For 7 films with (001) faces that contain oxygen we calculated the ionisation energy and band gap with PBEsol, using CP2K 2026.2, and the results are collected in the following table. The geometries were not relaxed in this step, but earlier with PBE.

```
crystal,crystal structure,film,ionisation energy (eV),band gap (eV)
TiO2(001),C2/m,6.3 Å,7.1,2.5
ScAlO3(001),C2/m,11.5 Å,6.5,3.3
HfO2(001),Pbca,5.1 Å,7.3,3.2
ZrHfO4(001),P2_1/c,10.8 Å,6.7,3.5
CdSnO3(001),C2/m,21.6 Å,7.3,0.7
SrMoO4(001),I4_1/a,9.1 Å,7.2,3.7
RbBiO2(001),C2/c,5.0 Å,4.4,2.3
```

For these crystals, the band gap and the ionisation energy seem to vary independently of each other.